# Calculated volume per atom, band gap and formation energy of crystals of space group P-3m1

Calculated values of the volume per atom, band gap and formation energy are presented for 10 crystals of space group P-3m1. The calculations were carried out with GPAW 26.7.0 at the rSCAN level.

<table>
<tr><th>crystal</th><th>volume per atom (Å³)</th><th>band gap (eV)</th><th>formation energy (eV/atom)</th></tr>
<tr><td>AlGaCu2O4</td><td>10.5</td><td>1.62</td><td>-1.885</td></tr>
<tr><td>ScAlCu2O4</td><td>11.3</td><td>2.18</td><td>-2.363</td></tr>
<tr><td>ScGaCu2O4</td><td>11.8</td><td>1.33</td><td>-2.029</td></tr>
<tr><td>AlCo2Si2</td><td>12.1</td><td>0.00</td><td>-0.447</td></tr>
<tr><td>GaInCu2O4</td><td>12.3</td><td>0.80</td><td>-1.367</td></tr>
<tr><td>AlCo2Ge2</td><td>13.2</td><td>0.00</td><td>-0.192</td></tr>
<tr><td>AlGa2Co2</td><td>13.4</td><td>0.00</td><td>-0.243</td></tr>
<tr><td>SrAg2S2</td><td>22.3</td><td>1.23</td><td>-1.057</td></tr>
<tr><td>SrAg2Se2</td><td>24.9</td><td>0.96</td><td>-1.009</td></tr>
<tr><td>SrAg2Te2</td><td>29.4</td><td>1.34</td><td>-0.846</td></tr>
</table>

Across the table, the formation energy spans from -2.363 eV/atom in ScAlCu2O4 up to -0.192 eV/atom in AlCo2Ge2. In broad terms, the band gap tends to be smaller where the formation energy is higher. One exception is SrAg2Te2 relative to GaInCu2O4. The formation energy is -0.846 eV/atom for SrAg2Te2 and -1.367 eV/atom for GaInCu2O4, but the band gap of SrAg2Te2, 1.34 eV, is larger than the 0.80 eV of GaInCu2O4. Among the 4 crystals that contain oxygen, the mean formation energy is -1.911 eV/atom. The remaining crystals have a mean of -0.632 eV/atom.